# Exercise: volume per atom and density of states near the Fermi level for a set of crystals that contain gallium

Consider the following 13 crystals that contain gallium. Their volume per atom and density of states near the Fermi level were calculated using VASP at the RPBE level, and the results are given in the table. The mean atomic mass column is obtained from the formula alone, not from the computed results.

```
crystal       structure  mean atomic mass (u)  volume per atom (Å³)  DOS within 0.2 eV of the Fermi level (states/eV per atom)
AlGaCo2          P4/mmm                  53.6                12.069                                                      0.549
GaCo          CsCl type                  64.3                12.301                                                      0.644
GaNi          CsCl type                  64.2                12.808                                                      0.467
Cr2GaCo         Heusler                  58.2                13.162                                                      1.216
Hf2Ga3Au3          Amm2                 144.6                18.455                                                      0.532
Ga2Pt      antifluorite                 111.5                18.574                                                      0.437
LiGa2          fluorite                  48.8                18.770                                                      0.408
GaAuSi     half-Heusler                  98.3                19.409                                                      0.359
GaAgSi     half-Heusler                  68.6                19.645                                                      0.295
Ga2Au      antifluorite                 112.1                20.671                                                      0.339
GaInSe2          P4/mmm                  85.6                24.694                                                      0.446
GaInSbP            P3m1                  84.3                29.293                                                      0.155
GaInTe2          P4/mmm                 109.9                29.832                                                      0.493
```

Crystals with a larger volume per atom tend, on the whole, to have a lower density of states near the Fermi level. This does not hold for every pair. Although the volume per atom of GaInTe2 (29.832 Å³) is larger than that of GaAuSi (19.409 Å³), the density of states near the Fermi level of GaInTe2 is higher: 0.493 states/eV per atom against 0.359 states/eV per atom. Of the crystals listed, 3 contain cobalt. Their mean density of states near the Fermi level is 0.803 states/eV per atom, against 0.393 states/eV per atom for the others.